# Calculated density and elastic constant C44 for crystals that contain lead

We calculated density and elastic constant C44 for 6 crystals that contain lead with PBEsol in GPAW, and the results are collected in the table below. As usual with this kind of calculation, it is not clear that every crystal here can be made. Some exist only on paper.

<table>
<tr><th>crystal</th><th>structure</th><th>density (g/cm³)</th><th>C44 (GPa)</th></tr>
<tr><td>Ag2PbS2</td><td>P-3m1</td><td>7.60</td><td>26.1</td></tr>
<tr><td>ZnPb2Te2S</td><td>P-3m1</td><td>7.91</td><td>22.1</td></tr>
<tr><td>HgPb2TeS2</td><td>P3m1</td><td>7.45</td><td>13.1</td></tr>
<tr><td>Cs2CdPbBr6</td><td>Fm-3m</td><td>4.86</td><td>6.2</td></tr>
<tr><td>SnPbO3</td><td>cubic perovskite</td><td>9.23</td><td>80.5</td></tr>
<tr><td>SrPb2</td><td>CdI2 type</td><td>8.22</td><td>22.3</td></tr>
</table>

For density, the range runs from 4.86 g/cm³ for Cs2CdPbBr6 up to 9.23 g/cm³ for SnPbO3. In most cases a higher density goes along with a higher elastic constant C44. Compare ZnPb2Te2S with Ag2PbS2: ZnPb2Te2S has the higher density, 7.91 g/cm³ against 7.60 g/cm³, and still its elastic constant C44 is lower, 22.1 GPa against 26.1 GPa.